## Calculated ionisation energy and electron affinity for films with (100) faces

For 10 films with (100) faces, the table gives the ionisation energy and electron affinity as calculated with PBE+D3(BJ). The calculations were run in SIESTA 5.4.2. These values were computed on structures that had already been relaxed with PBEsol.

```
crystal,crystal structure,film,ionisation energy (eV),electron affinity (eV)
Sr2Li2TeC(100),Pmn2_1,6.2 Å,2.0,1.899
Cs3I2Br(100),Cmmm,9.4 Å,4.5,0.926
AlIn2Sb3(100),I-4m2,6.8 Å,4.5,4.428
SiGeSnN4(100),P2_1/m,14.2 Å,4.8,4.705
AlGa2As3(100),Imm2,6.0 Å,5.0,4.784
AlIn2P3(100),Imm2,8.1 Å,5.3,3.834
MgCd4Se5(100),I-4m2,6.4 Å,5.5,3.711
RbGeCl3(100),P2_1/m,16.4 Å,5.7,1.911
Al5As2P3(100),Imm2,3.9 Å,5.7,3.582
BaLa2Cl8(100),C2/m,4.2 Å,7.0,3.252
```

The smallest electron affinity belongs to Cs3I2Br(100), at 0.926 eV. The largest belongs to AlGa2As3(100), at 4.784 eV. I don't see a clear connection between the ionisation energy and the electron affinity in these results. If you separate the 4 crystals that contain aluminium from the others, the mean electron affinity comes to 4.157 eV for them and 2.734 eV for the rest.